## Computed minimum direct gap and electron affinity of single layers

This table covers 8 single layers. The columns give minimum direct gap and electron affinity, calculated with HSE06 using VASP. Before these calculations, the structures had been relaxed with r2SCAN+D3(BJ).

```
crystal    minimum direct gap (eV)  electron affinity (eV)
TiSn3SeS7                      1.3                     5.7
TiZnAs2S8                      1.4                     5.2
ThTe3                          1.6                     4.5
Bi2Te2S                        1.8                     4.4
ThTe2I2                        2.3                     3.7
CuI                            3.4                     2.2
CdCl2                          5.4                     3.5
MgAl2H8                        6.2                     2.7
```

Crystals with a larger electron affinity mostly have a smaller minimum direct gap. One exception involves CdCl2 and CuI. Of the two, CdCl2 has the larger electron affinity, 3.5 eV to 2.2 eV. Its minimum direct gap, at 5.4 eV, is larger than the 3.4 eV of CuI. For the 3 crystals that contain sulfur, the mean minimum direct gap is 1.5 eV. For the rest it is 3.8 eV.